The effective hole mass and band gap reported here for 10 crystals that contain caesium are calculated values. I obtained them with PBE+D3(BJ), as implemented in VASP, and list them in the table.

```
crystal               structure  hole mass (mₑ)  band gap (eV)
Cs3HI2                   P4/mmm            2.23           3.01
Cs2SnPbBr3Cl3                Pm            0.18           1.24
CsPbI3         cubic perovskite            0.13           1.34
CsI                   rock salt            1.21           3.98
CsPbI2Cl                 P4/mmm            0.15           1.39
CsMgF3         cubic perovskite            1.35           6.87
CsCaBr3                P6_3/mmc            1.49           4.21
CsPbBr2Cl                P4/mmm            0.16           1.53
CsPbCl3        cubic perovskite            0.20           2.05
CsPbICl2                 P4/mmm            0.17           1.50
```

Crystals with a larger band gap tend to have a larger effective hole mass as well, although the trend is not strict. The trend breaks down for CsPbI2Cl relative to Cs2SnPbBr3Cl3. Its band gap is larger, at 1.39 eV against 1.24 eV, but its effective hole mass is smaller, at 0.15 mₑ against 0.18 mₑ. I find the largest effective hole mass for Cs3HI2 (2.23 mₑ) and the smallest effective hole mass for CsPbI3 (0.13 mₑ). Splitting the table, the 6 crystals that contain lead average 0.17 mₑ in effective hole mass, while the others average 1.57 mₑ.